Calculated maximum gap near the Fermi level and distance to the site's neighbours for point defects in crystals that contain scandium

The maximum gap near the Fermi level and distance to the site's neighbours shown here for 16 point defects in crystals that contain scandium were obtained by calculation, with PBE as the method and VASP as the program.

| crystal | crystal structure | defect | max. gap near the Fermi level (eV) | mean distance to neighbours (Å) |
|---|---|---|---|---|
| ScSb3Te4Se2 | – | Sn-doped, sheet, cell of 20 atoms | 0.641 | 2.98 |
| Sc2Te2Se | – | 12.5% Ge, sheet | 0.582 | 2.60 |
| YScInN3 | Cmcm | S-doped, cell of 24 atoms | 0.805 | 2.60 |
| YSc4InN6 | C2 | S-doped, cell of 36 atoms | 0.799 | 2.51 |
| Y2Sc2AlN5 | Cm | 16.7% Pb | 0.330 | 2.50 |
| ScBiTeO2 | I4mm | Pb-doped, cell of 25 atoms | 0.603 | 2.49 |
| Sc2InN3 | P-3m1 | S-doped, cell of 24 atoms | 0.874 | 2.48 |
| Sc3In2N5 | C2/m | O-doped, cell of 30 atoms | 1.196 | 2.37 |
| Sc3InN4 | Fmmm | C-doped, cell of 32 atoms | 0.479 | 2.30 |
| ScInN2 | R-3m | Ga-doped, cell of 32 atoms | 0.866 | 2.25 |
| Sc2AlInN4 | C2/m | Ga-doped, cell of 32 atoms | 1.663 | 2.22 |
| YSc2In2N5 | R-3m | Al-doped, cell of 30 atoms | 1.270 | 2.20 |
| ScGaO3 | R-3 | Zn-doped, cell of 40 atoms | 3.870 | 2.17 |
| ScAl3N4 | Pm-3m | C-doped, cell of 32 atoms | 2.006 | 2.10 |
| ScTa2AlO8 | Imm2 | N-doped, cell of 36 atoms | 2.005 | 2.06 |
| ScBO3 | R-3c | Be-doped, cell of 30 atoms | 4.159 | 1.54 |

As a rule, though not a strict one, the crystals with a larger maximum gap near the Fermi level are those with a smaller distance to the site's neighbours. The tendency does not always hold. For S-doped YScInN3 the maximum gap near the Fermi level is 0.805 eV, for C-doped Sc3InN4 it is 0.479 eV. The distance to the site's neighbours of S-doped YScInN3 is 2.60 Å, which is larger than the 2.30 Å of C-doped Sc3InN4. No crystal in the table exceeds Be-doped ScBO3 in maximum gap near the Fermi level, which reaches 4.159 eV there, and none falls below Y2Sc2AlN5 with 16.7% Pb, at 0.330 eV.